# Calculated minimum optical phonon frequency and Young's modulus across crystals of space group Cm

Here we have 16 crystals of space group Cm. Their minimum optical phonon frequency and Young's modulus were computed with PET-OMAD-S, using UPET.

```
crystal      min. optical phonon at Γ (cm⁻¹)  Young's modulus (GPa)
Bi2Sb2Te5Se                             31.9                   41.8
Mg2Zn2Te3S                              39.2                   46.9
Ge7Sn3Pb2                               20.2                   54.3
Ge3TeSeS                                66.6                   64.0
GaIn4As5                                46.1                   67.0
In5As2P3                                48.4                   74.5
GaIn4BAs6                               38.1                   75.5
Cu5AuSn4Bi2                             35.7                   79.3
Zn3CdO4                                 57.7                   83.3
AlIn2BAs4                               37.0                   84.7
Ge11C3                                  66.3                  143.2
ScGa4InN6                               95.0                  188.8
TaNb2Al7Cu                             104.5                  189.8
ZnAlRe2Mo2                              94.6                  221.9
TaNbAsP                                 91.9                  235.8
TaW2Si3Ge3                             116.4                  334.2
```

The Young's modulus runs from 41.8 GPa for Bi2Sb2Te5Se up to 334.2 GPa for TaW2Si3Ge3. The Young's modulus and the minimum optical phonon frequency tend to go up together: where the Young's modulus is higher, the minimum optical phonon frequency is mostly higher as well. Look at AlIn2BAs4 and Ge3TeSeS to see that the rule is not strict: AlIn2BAs4 has a higher Young's modulus (84.7 GPa against 64.0 GPa), but a lower minimum optical phonon frequency (37.0 cm⁻¹ against 66.6 cm⁻¹). Mg2Zn2Te3S and Cu5AuSn4Bi2 form one more exception. Although Cu5AuSn4Bi2 has the higher Young's modulus (79.3 GPa, compared with 46.9 GPa for Mg2Zn2Te3S), the minimum optical phonon frequency of Cu5AuSn4Bi2 is lower, at 35.7 cm⁻¹ against 39.2 cm⁻¹. Averaged over the 3 crystals that contain tantalum, the Young's modulus is 253.3 GPa, compared with 94.2 GPa for the rest.